The table lists the density of states near the Fermi level and work function of 6 films with (10-11) faces, calculated with LDA in CP2K. The geometries used here come from relaxations with r2SCAN.

| crystal | crystal structure | film | DOS within 0.2 eV of the Fermi level (states/eV per atom) | work function (eV) |
|---|---|---|---|---|
| Ag(10-11) | R-3m | 4.9 Å | 0.307 | 5.0 |
| ZrO(10-11) | P-62m | 7.8 Å | 0.381 | 3.6 |
| MoB2(10-11) | P6/mmm | 4.1 Å | 0.575 | 5.4 |
| Ti(10-11) | P6/mmm | 6.8 Å | 1.884 | 3.9 |
| VB2(10-11) | P6/mmm | 11.7 Å | 0.374 | 5.2 |
| TiB2(10-11) | P6/mmm | 6.1 Å | 0.360 | 4.8 |

The extremes of density of states near the Fermi level are Ti(10-11) with 1.884 states/eV per atom and Ag(10-11) with 0.307 states/eV per atom. In this table the work function and the density of states near the Fermi level show no clear relation.